# Calculated Young's modulus and elastic constant C33 of crystals of space group P3m1 that contain tellurium

For 10 crystals of space group P3m1 that contain tellurium, the Young's modulus and elastic constant C33 were computed with Stillinger-Weber using LAMMPS 22 Jul 2025, and the results are collected in the following table. Mean atomic masses were derived from the formulas and are not outputs of the calculations.

| crystal | Young's modulus (GPa) | C33 (GPa) | mean atomic mass (u) |
|---|---|---|---|
| Zn2Cd2TeSe2S | 83 | 111.9 | 84.15 |
| Zn4Cd4Te5S3 | 65 | 102.2 | 90.33 |
| CdHg7Te2S6 | 55 | 96.0 | 122.76 |
| Zn6Te5Se | 62 | 95.0 | 92.44 |
| Hg4Te2SeS | 44 | 77.4 | 146.07 |
| Zn3Cd2HgTe6 | 51 | 73.3 | 115.60 |
| Cd5HgTe6 | 49 | 72.4 | 127.35 |
| CdHg2Te2Se | 46 | 72.4 | 141.29 |
| Cd4HgTe5 | 49 | 72.1 | 128.82 |
| ZnCdHgTe3 | 48 | 70.6 | 126.86 |

When the crystals are compared in pairs, the one with the higher Young's modulus usually also has the higher elastic constant C33. A counterexample is Cd4HgTe5, whose Young's modulus (49 GPa) is higher than that of Hg4Te2SeS (44 GPa) but whose elastic constant C33 (72.1 GPa) is lower than the value for Hg4Te2SeS (77.4 GPa). Averaged over the 7 crystals that contain mercury, the elastic constant C33 is 76.3 GPa. For the remaining crystals the mean is 103.0 GPa. The elastic constants C33 range from 70.6 GPa for ZnCdHgTe3 to 111.9 GPa for Zn2Cd2TeSe2S.